Computed volume per atom and density for crystals of space group I-4m2

Here are 9 crystals of space group I-4m2, each with its volume per atom and density as calculated with r2SCAN in VASP.

| crystal | volume per atom (Å³) | density (g/cm³) |
|---|---|---|
| SiGe2 | 21.8 | 4.4 |
| HfTiS4 | 21.8 | 4.5 |
| GeSb2Te4 | 31.8 | 6.2 |
| Ga2GeTe4 | 27.4 | 6.2 |
| B7Sb2N5 | 9.3 | 4.9 |
| HfSnS4 | 25.3 | 4.6 |
| Hg5Se2S3 | 27.5 | 7.6 |
| ZrHfS4 | 23.7 | 4.6 |
| Mg3Be2Se4S | 21.6 | 3.4 |

Ordering the crystals by rising volume per atom puts them roughly in order of rising density too. Compare SiGe2 and B7Sb2N5. The volume per atom is 21.8 Å³ for SiGe2 and 9.3 Å³ for B7Sb2N5, so SiGe2 has the larger volume per atom. Still, its density of 4.4 g/cm³ is lower than the 4.9 g/cm³ of B7Sb2N5. A quick rule: density equals the mean atomic mass divided by the volume per atom. Multiply by 1.6605 to go from u per Å³ to g/cm³. Hg5Se2S3 has the highest density in the table, at 7.6 g/cm³. Mg3Be2Se4S has the lowest density, at 3.4 g/cm³.